We report the maximum atomic spin moment and density of states near the Fermi level of 10 point defects in crystals that contain scandium. All values were computed with PBEsol in VASP 6.6.1.

| crystal | crystal structure | defect | max. spin moment of an atom (μB) | DOS within 0.4 eV of the Fermi level (states/eV per atom) |
|---|---|---|---|---|
| GdScFe4 | F-43m | Gd vacancy, cell of 23 atoms | 6.6 | 1.13 |
| ScNi5 | P6/mmm | 3.33% Mn | 3.0 | 1.14 |
| ScTe | NiAs type | V-doped, +1% biaxial strain in the (0001) plane, cell of 36 atoms | 2.4 | 0.75 |
| ScMnSi | P-62m | 11.1% As | 2.2 | 0.61 |
| ScZrNi3Ru3 | P-4m2 | 8.33% Fe | 1.9 | 1.05 |
| YScFe4 | F-43m | Y vacancy, cell of 23 atoms | 1.8 | 1.04 |
| ScTaN2 | P6_3/mmc | V-doped, cell of 32 atoms | 1.7 | 0.14 |
| ScHfFe4 | F-43m | Sc vacancy, cell of 23 atoms | 1.7 | 0.93 |
| ScCo2Sn | Heusler | Hf-doped, cell of 32 atoms | 0.7 | 0.53 |
| Sc5Co4Ni | P4/mmm | Zn-doped, cell of 40 atoms | 0.5 | 0.60 |

The Gd vacancy in GdScFe4 has the largest maximum atomic spin moment in the table, at 6.6 μB. Zn-doped Sc5Co4Ni has the smallest, at 0.5 μB. We observe a positive trend between the maximum atomic spin moment and the density of states near the Fermi level. Exceptions may occur. An exception appears for V-doped ScTe and ScZrNi3Ru3 with 8.33% Fe. Their maximum atomic spin moments are 2.4 μB and 1.9 μB, so the maximum atomic spin moment of V-doped ScTe is larger. Their densities of states near the Fermi level are 0.75 states/eV per atom and 1.05 states/eV per atom, so the density of states near the Fermi level of V-doped ScTe is lower. Averaged over the 3 crystals that contain iron, the maximum atomic spin moment is 3.4 μB. The other crystals give a mean of 1.8 μB.